The table lists 12 crystals of three elements. For each, the elastic constant C13, longitudinal speed of sound and elastic constant C12 come from LDA calculations run in VASP 6.6.1.

| crystal | structure | C13 (GPa) | longitudinal speed of sound (km/s) | C12 (GPa) |
|---|---|---|---|---|
| ScAlN2 | P4/mmm | 138.67 | 10.7 | 76 |
| AlInO3 | R32 | 132.73 | 7.5 | 182 |
| ScTaO4 | I-4m2 | 131.99 | 6.5 | 107 |
| GaInN2 | P3m1 | 101.21 | 6.3 | 115 |
| Ga2InN3 | P3m1 | 96.23 | 6.6 | 112 |
| CdZnS2 | P-4m2 | 67.04 | 4.8 | 42 |
| Al6NiRu | P-6m2 | 53.42 | 6.6 | 168 |
| Si2Pb3C | I-4m2 | 47.67 | 3.6 | 41 |
| Zn3TeS2 | P3m1 | 42.22 | 4.7 | 47 |
| CaBe2As2 | P-3m1 | 37.73 | 6.0 | 35 |
| Zn2TeSe | P3m1 | 35.70 | 4.1 | 45 |
| Al2SbAs | P3m1 | 32.97 | 5.1 | 43 |

Of the crystals in the table, ScAlN2 has the highest longitudinal speed of sound, 10.7 km/s, and Si2Pb3C the lowest longitudinal speed of sound, 3.6 km/s. As a tendency, a higher longitudinal speed of sound goes with a higher elastic constant C13. An exception is Al2SbAs: its longitudinal speed of sound is higher than that of Si2Pb3C (5.1 km/s against 3.6 km/s), yet its elastic constant C13 is lower (32.97 GPa against 47.67 GPa). Likewise, the longitudinal speed of sound of Al6NiRu is higher than that of GaInN2 (6.6 km/s and 6.3 km/s), yet its elastic constant C13 is lower, with 53.42 GPa for Al6NiRu and 101.21 GPa for GaInN2. Of the crystals, 3 contain nitrogen. Their mean longitudinal speed of sound is 7.9 km/s, that of the others 5.4 km/s. ScTaO4 and Al6NiRu show that a similar longitudinal speed of sound need not mean a similar elastic constant C13: 6.5 km/s and 6.6 km/s, but 131.99 GPa and 53.42 GPa.